Values of density, minimum direct gap and mean nearest-neighbour distance for 8 crystals of two elements follow. They were calculated with PBE+D3 in SIESTA 5.4.2. The mean atomic mass requires no calculation, only the formula.

| crystal | structure | density (g/cm³) | mean atomic mass (u) | minimum direct gap (eV) | mean nearest-neighbour distance (Å) |
|---|---|---|---|---|---|
| KBr | rock salt | 2.69 | 59.5 | 4.476 | 3.3235 |
| RbI | rock salt | 3.47 | 106.2 | 3.863 | 3.7031 |
| SrSe | rock salt | 4.52 | 83.3 | 3.013 | 3.1283 |
| CdS | zinc blende | 4.83 | 72.2 | 1.284 | 2.5269 |
| BeTe | wurtzite | 5.09 | 68.3 | 3.388 | 2.4356 |
| CuI | wurtzite | 5.65 | 95.2 | 1.593 | 2.6244 |
| CuI | P3m1 | 5.78 | 95.2 | 1.794 | 2.6618 |
| SnO2 | rutile | 6.57 | 50.2 | 0.347 | 2.0957 |

Of all entries, KBr has the largest minimum direct gap and SnO2 the smallest minimum direct gap, at 4.476 eV and 0.347 eV. In most cases a crystal with a higher density has a smaller minimum direct gap. CuI (P3m1) is an exception: its density is higher than that of CdS (5.78 g/cm³ against 4.83 g/cm³), yet its minimum direct gap is larger (1.794 eV against 1.284 eV).